Results for crystals of two elements: Debye temperature and bulk modulus

The table below lists the Debye temperature and bulk modulus of 9 crystals of two elements, calculated with PBEsol in VASP.

\begin{tabular}{lrrr}
\hline
crystal & structure & elastic Debye temperature (K) & bulk modulus (GPa) \\
\hline
SiC & rock salt & 1190.15 & 258 \\
Ta2Mo3 & R-3m & 368.36 & 254 \\
Mg3Sb & Cu3Au type & 265.05 & 45 \\
SnPb & P4/mmm & 120.83 & 52 \\
FeSn & CsCl type & 310.23 & 163 \\
Nb3Al5 & Pmmm & 488.53 & 141 \\
Ti3Ag & Cu3Au type & 234.75 & 126 \\
SiC & I2\_12\_12\_1 & 921.01 & 192 \\
AlNi & C2/m & 525.38 & 164 \\
\hline
\end{tabular}

As a tendency, a crystal with a higher bulk modulus also has a higher Debye temperature. Ta2Mo3 and AlNi go against this tendency. The bulk modulus is 254 GPa for Ta2Mo3 and 164 GPa for AlNi, so it is higher for Ta2Mo3, but the Debye temperature of Ta2Mo3 is lower: 368.36 K compared with 525.38 K. The bulk modulus is practically the same for SiC (rock salt) (258 GPa) and for Ta2Mo3 (254 GPa). Even so, the Debye temperature of SiC (rock salt) is 1190.15 K and that of Ta2Mo3 is 368.36 K.